Calculations with PBE in CP2K provided the density and volume per atom for the 9 crystals of space group Pmc2_1 in the following table. PBE usually gives volumes slightly larger than measured, and so densities slightly too low.

<table>
<tr><th>crystal</th><th>density (g/cm³)</th><th>volume per atom (Å³)</th></tr>
<tr><td>Ni2SiGe</td><td>6.9</td><td>13.04</td></tr>
<tr><td>PdRuSi2</td><td>7.6</td><td>14.31</td></tr>
<tr><td>ZrPdSi2</td><td>6.3</td><td>16.59</td></tr>
<tr><td>InAlN2</td><td>5.3</td><td>13.20</td></tr>
<tr><td>PtRuSiGe</td><td>10.8</td><td>15.27</td></tr>
<tr><td>ZnCdSnO4</td><td>6.3</td><td>13.59</td></tr>
<tr><td>TiCo2MoSi2</td><td>6.9</td><td>12.74</td></tr>
<tr><td>ZrTaSi2</td><td>8.3</td><td>16.49</td></tr>
<tr><td>Ga2PN</td><td>4.8</td><td>16.00</td></tr>
</table>

At 10.8 g/cm³, the density of PtRuSiGe is the highest in the table, while Ga2PN has the lowest, 4.8 g/cm³. No clear connection between volume per atom and density appears in these data. Density equals the mean atomic mass divided by the volume per atom. With mass in u and volume in Å³, multiplying by 1.6605 gives g/cm³. Taking only the 6 crystals that contain silicon, the mean density comes to 7.8 g/cm³. The remaining crystals give 5.5 g/cm³.